**Results for crystals that contain tellurium: effective hole mass and effective electron mass**

Calculated values of effective hole mass and effective electron mass are reported here for 8 crystals that contain tellurium. All calculations used PBEsol as implemented in the unnamed plane-wave code.

```
crystal	structure	hole mass (mₑ)	electron mass (mₑ)
WTeO6	R-3	4.4	0.651
MnCd3Te4	Pmm2	0.2	0.135
Pb2TeS	R-3m	0.1	0.123
Mg2TeSe	R-3m	0.3	0.242
Zn2Cd4Te5S	P1	0.2	0.068
CdPbTe2	P-4m2	0.5	0.238
MgTeH2O5	C2/c	2.7	0.512
Zn10Te3SeS6	P1	0.3	0.128
```

The largest effective electron mass in the table belongs to WTeO6 (0.651 mₑ), the smallest to Zn2Cd4Te5S (0.068 mₑ). The data show a tendency for effective electron mass to increase with effective hole mass: entries with a larger effective hole mass mostly have a larger effective electron mass. Zn2Cd4Te5S and Pb2TeS do not follow this tendency. Zn2Cd4Te5S has the larger effective hole mass (0.2 mₑ against 0.1 mₑ), but its effective electron mass is smaller (0.068 mₑ against 0.123 mₑ).